**Crystals of space group P-6m2 that contain bromine: volume per atom and bulk modulus**

Here are 9 crystals of space group P-6m2 that contain bromine. Their volume per atom and bulk modulus were calculated with PET-OMat-S in UPET.

| crystal | volume per atom (Å³) | bulk modulus (GPa) |
|---|---|---|
| Rb4CuAsBr3 | 43.825 | 12.1 |
| Mg2SbBr | 30.652 | 33.1 |
| Ca2SbBr | 38.217 | 26.4 |
| Tl3BrCl2 | 35.923 | 17.4 |
| Ca2AsBr | 33.550 | 30.9 |
| RbTiPBr2 | 30.389 | 35.0 |
| In3BrCl2 | 34.839 | 17.0 |
| Ti4P2IBr | 18.107 | 85.3 |
| Ca2BiBr | 34.456 | 23.1 |

The bulk modulus and the volume per atom tend to move in opposite directions: higher bulk modulus, smaller volume per atom. Ca2SbBr and In3BrCl2 go against this: Ca2SbBr has the higher bulk modulus (26.4 GPa vs 17.0 GPa), yet its volume per atom is larger (38.217 Å³ vs 34.839 Å³). Ca2AsBr 30.9 GPa, Ca2SbBr 26.4 GPa, Ca2BiBr 23.1 GPa: the bulk modulus decreases at each step down the group. Ti4P2IBr has the highest bulk modulus (85.3 GPa), Rb4CuAsBr3 the lowest (12.1 GPa).